Films that contain aluminium: mean nearest-neighbour distance and surface energy

We calculated the mean nearest-neighbour distance and surface energy of 9 films that contain aluminium with MACE-MPA-0, using MACE. The values are collected below.

```
crystal,crystal structure,film,mean nearest-neighbour distance (Å),surface energy (J/m²)
BaAl4(100),I4/mmm,9.0 Å,2.84,0.728
AlAg4(10-11),R-3m,5.0 Å,2.73,0.774
AlGa3Sb4(010),Cm,6.5 Å,2.65,0.444
AlGaAu(110),P4mm,8.6 Å,2.64,0.571
Ga3AlAs4(010),Cm,5.9 Å,2.45,0.533
Al2NiPt(100),P2_1,9.5 Å,2.49,1.437
Al2InAsP2(11-20),P3m1,4.0 Å,2.37,0.567
AlGa4As5(100),Imm2,4.0 Å,2.44,0.552
Al2GaIn3N6(010),Cm,5.0 Å,1.91,1.504
```

In this set, the mean nearest-neighbour distance does not follow the surface energy in any clear way. Of all entries, BaAl4(100) reaches the largest mean nearest-neighbour distance with 2.84 Å, while Al2GaIn3N6(010) stays at 1.91 Å, the smallest value listed.